For 18 crystals that contain phosphorus, we calculated the Poisson's ratio and Young's modulus with LDA in CP2K 2026.2, and the results are collected in the table below.

<table>
<tr><th>crystal</th><th>Poisson's ratio</th><th>Young's modulus (GPa)</th></tr>
<tr><td>GaIn2Bi2P (I-4m2)</td><td>0.3022</td><td>59.2</td></tr>
<tr><td>In3SbP2 (P3m1)</td><td>0.3010</td><td>71.1</td></tr>
<tr><td>In3AsP2 (Imm2)</td><td>0.2936</td><td>82.9</td></tr>
<tr><td>InBP2 (P-4m2)</td><td>0.2934</td><td>129.7</td></tr>
<tr><td>AlIn4AsP4 (Imm2)</td><td>0.2905</td><td>90.1</td></tr>
<tr><td>AlInAsP (P3m1)</td><td>0.2849</td><td>92.3</td></tr>
<tr><td>GaIn2AsP2 (I-4m2)</td><td>0.2839</td><td>92.8</td></tr>
<tr><td>GaIn3P4 (P-43m)</td><td>0.2835</td><td>97.5</td></tr>
<tr><td>AlInAsP (Pmm2)</td><td>0.2817</td><td>95.6</td></tr>
<tr><td>Al2PN (R3m)</td><td>0.2796</td><td>152.3</td></tr>
<tr><td>Al3Ga2InP6 (P31m)</td><td>0.2684</td><td>119.5</td></tr>
<tr><td>Al4As3P (P3m1)</td><td>0.2669</td><td>108.7</td></tr>
<tr><td>Al4AsP3 (P-43m)</td><td>0.2637</td><td>120.4</td></tr>
<tr><td>Al4SbAsP2 (P-42m)</td><td>0.2622</td><td>107.0</td></tr>
<tr><td>B4PN3 (P-6m2)</td><td>0.2506</td><td>164.8</td></tr>
<tr><td>Ga4AsP3 (I-42m)</td><td>0.2406</td><td>133.3</td></tr>
<tr><td>Ca4P2O (I4/mmm)</td><td>0.2151</td><td>119.2</td></tr>
<tr><td>AlB3As2P2 (Fmm2)</td><td>0.1908</td><td>240.2</td></tr>
</table>

A higher Young's modulus mostly goes together with a lower Poisson's ratio. For InBP2 and AlInAsP (Pmm2), the trend does not hold: the Young's modulus is 129.7 GPa for InBP2 and 95.6 GPa for AlInAsP (Pmm2), whereas the Poisson's ratio is 0.2934 and 0.2817, respectively, so the Poisson's ratio of InBP2 is higher. A further exception is Al2PN compared with Ca4P2O: its Young's modulus is higher (152.3 GPa against 119.2 GPa), yet its Poisson's ratio is higher (0.2796 against 0.2151).